# Screening results: maximum atomic spin moment and maximum gap near the Fermi level for point defects in crystals that contain hafnium

Here are 12 point defects in crystals that contain hafnium with their maximum atomic spin moment and maximum gap near the Fermi level. Every value was computed with PBEsol, and the runs were done in VASP 6.6.1.

| crystal | crystal structure | defect | max. spin moment of an atom (μB) | max. gap near the Fermi level (eV) |
|---|---|---|---|---|
| Hf3N4 | Fd-3m | Al-doped, cell of 28 atoms | 0.06 | 0.95 |
| ZrHfGe2O8 | I-4m2 | Al-doped, cell of 36 atoms | 0.12 | 4.16 |
| Hf2GeO6 | C222 | In-doped, cell of 36 atoms | 0.14 | 4.14 |
| Hf3Si3N8 | C2 | Ga-doped, cell of 28 atoms | 0.14 | 1.83 |
| ZrHfTi2O8 | Cmm2 | Bi-doped, cell of 48 atoms | 0.18 | 1.37 |
| HfGeO4 | F-43m | Ga-doped, cell of 24 atoms | 0.19 | 4.18 |
| Sc4ZrHfO10 | Amm2 | Hf interstitial, cell of 33 atoms | 0.27 | 2.50 |
| HfO2 | P2_1/c | Br-doped, cell of 24 atoms | 0.28 | 3.12 |
| Li8HfO6 | R-3 | 16.7% N | 0.50 | 3.81 |
| HfSnO4 | Cmmm | 12.5% N, −0.8% biaxial strain in the (010) plane | 0.52 | 1.07 |
| Li2HfMoO6 | R3 | Li-on-Hf antisite, cell of 40 atoms | 0.55 | 1.81 |
| HfTiV2O8 | Cm | V vacancy (5-fold site), cell of 35 atoms | 0.65 | 1.47 |

The largest maximum atomic spin moment belongs to the V vacancy in HfTiV2O8 and the smallest maximum atomic spin moment to Al-doped Hf3N4, with 0.65 μB and 0.06 μB respectively. In this table, the maximum gap near the Fermi level and the maximum atomic spin moment show no clear relation to each other. A nearly equal maximum gap near the Fermi level, 1.83 eV for Ga-doped Hf3Si3N8 and 1.81 eV for the Li-on-Hf antisite in Li2HfMoO6, does not mean a similar maximum atomic spin moment: here it is 0.14 μB against 0.55 μB. Splitting the table helps here: crystals that contain germanium (3 of them) average 0.15 μB in maximum atomic spin moment, the remaining ones 0.35 μB.